Minimum optical phonon frequency and volume per atom of crystals of three elements

We calculated minimum optical phonon frequency and volume per atom for 10 crystals of three elements with PET-OMAD-S, using UPET 0.3.1. The table gives the results.

| crystal | structure | min. optical phonon at Γ (cm⁻¹) | volume per atom (Å³) |
|---|---|---|---|
| Ti4NbN5 | Immm | 127.70 | 9.54 |
| TiWO5 | Pmm2 | -61.83 | 13.02 |
| NbPtSi2 | Pmmm | 47.37 | 14.28 |
| Ti4Al3Ga | Cmmm | 144.64 | 15.58 |
| TiTaAl6 | Cmmm | 123.97 | 15.58 |
| TiGaAu2 | Heusler | 82.95 | 16.23 |
| TaSi5Ge6 | P-4m2 | 16.46 | 21.78 |
| YPtSb | half-Heusler | 131.08 | 23.23 |
| CaIn2Sn | P4/mmm | 68.57 | 25.09 |
| AlInTe3 | R-3 | 39.47 | 29.09 |

The volume per atom ranges from 9.54 Å³ for Ti4NbN5 to 29.09 Å³ for AlInTe3. Across these crystals, the volume per atom gives no clear indication of the minimum optical phonon frequency. Separating the 5 crystals that contain titanium gives a mean volume per atom of 13.99 Å³ for them and 22.69 Å³ for the rest. The phonon frequencies below include negative values for imaginary modes. These indicate that the structure is not stable in this form.